This table covers 10 films that contain nitrogen. Their minimum direct gap, electron affinity and ionisation energy come from r2SCAN calculations run in the unnamed code. Before these calculations, all structures had been relaxed with PBE.

| crystal | crystal structure | film | minimum direct gap (eV) | electron affinity (eV) | ionisation energy (eV) |
|---|---|---|---|---|---|
| AlIn2As2N(100) | Imm2 | 3.8 Å | 0.99 | 4.135 | 5.12 |
| Ga2AsN(11-20) | R3m | 7.3 Å | 0.75 | 4.445 | 5.15 |
| GaIn2As2N(100) | Imm2 | 7.8 Å | 0.99 | 4.163 | 5.15 |
| In5AsN4(100) | Imm2 | 7.3 Å | 0.80 | 4.554 | 5.20 |
| AlGaIn3As3N2(010) | Cm | 7.8 Å | 1.01 | 4.237 | 5.24 |
| ZnSnN2(100) | Pca2_1 | 5.9 Å | 0.72 | 4.649 | 5.25 |
| GaInAsN(11-20) | R3m | 3.7 Å | 1.79 | 3.904 | 5.44 |
| Al5P3N2(11-20) | R3m | 7.2 Å | 2.04 | 3.758 | 5.66 |
| AlGa5N6(10-10) | P31m | 4.8 Å | 1.66 | 4.111 | 5.77 |
| Ga3InN4(010) | Cm | 6.6 Å | 1.51 | 4.361 | 5.83 |

At 4.649 eV, the electron affinity of ZnSnN2(100) is the largest in the set, and at 3.758 eV, that of Al5P3N2(11-20) is the smallest. Crystals with a larger minimum direct gap mostly have a smaller electron affinity. Compare Ga3InN4(010) with AlIn2As2N(100): the minimum direct gap is 1.51 eV against 0.99 eV, while the electron affinity is 4.361 eV against 4.135 eV, so Ga3InN4(010) has the larger electron affinity despite the larger minimum direct gap. Of the crystals listed, 4 contain aluminium. Their mean electron affinity is 4.060 eV, while that of the others is 4.346 eV.